# Maximum gap near the Fermi level and distance to the site's neighbours for point defects in crystals that contain copper

This table holds maximum gap near the Fermi level and distance to the site's neighbours of 6 point defects in crystals that contain copper. None of it is measured. I calculated everything with PBEsol in VASP 6.6.1.

```
crystal    crystal structure                      defect  max. gap near the Fermi level (eV)  mean distance to neighbours (Å)
CsCuO                   Cmcm  Co-doped, cell of 36 atoms                                0.61                             1.76
MgCuO2                P2_1/m  In-doped, cell of 32 atoms                                0.62                             2.13
Cu5Ag3O4                  Cm                      10% Pb                                0.39                             2.34
CdCu2SnS4              I-42m                    12.5% Mg                                0.44                             2.45
KNa4CuSb2               R-3m  Te-doped, cell of 32 atoms                                0.58                             2.46
Zn2GaCuS4              I-42m                    12.5% Br                                0.80                             2.59
```

The distance to the site's neighbours does not track the maximum gap near the Fermi level here, as far as I can see. Crystals that contain oxygen (3 of them) show a mean distance to the site's neighbours of 2.08 Å. The others show 2.50 Å. Of all entries, Zn2GaCuS4 with 12.5% Br has the largest distance to the site's neighbours (2.59 Å) and Co-doped CsCuO the smallest (1.76 Å).